# The gap between filled and empty levels and change in volume per atom of point defects in crystals that contain oxygen

Calculations with r2SCAN in the unnamed plane-wave code provide the gap between filled and empty levels and change in volume per atom of the 8 point defects in crystals that contain oxygen gathered in the table below.

```
crystal    crystal structure                      defect  gap between filled and empty levels (eV)  change in volume (%)
LaAlO3                  R-3c                      25% Ni                                      0.00                   1.0
Sc2SeO2               I4/mmm  Cl-doped, cell of 25 atoms                                      0.00                   0.0
TaNbO5                  P2/m  Zr-doped, cell of 28 atoms                                      0.00                   1.5
HfO2                  Pca2_1                     12.5% Y                                      0.00                   2.7
SrTiO3                  Amm2  Bi-doped, cell of 30 atoms                                      0.14                   6.1
ZnAg2SiO4                 Pc  Hg-doped, cell of 32 atoms                                      0.73                   2.1
BiVO4                 I4_1/a                     3.12% S                                      1.96                   3.9
MoBi6O12                 R-3                     4.17% S                                      2.12                   6.4
```

The gap between filled and empty levels broadly follows the change in volume per atom, so that crystals whose change in volume per atom is larger tend to have a gap between filled and empty levels that is larger too. The tendency does not hold everywhere. Compared with Hg-doped ZnAg2SiO4, HfO2 with 12.5% Y has the larger change in volume per atom (2.7 % against 2.1 %) but a gap between filled and empty levels that is smaller, 0.00 eV against 0.73 eV.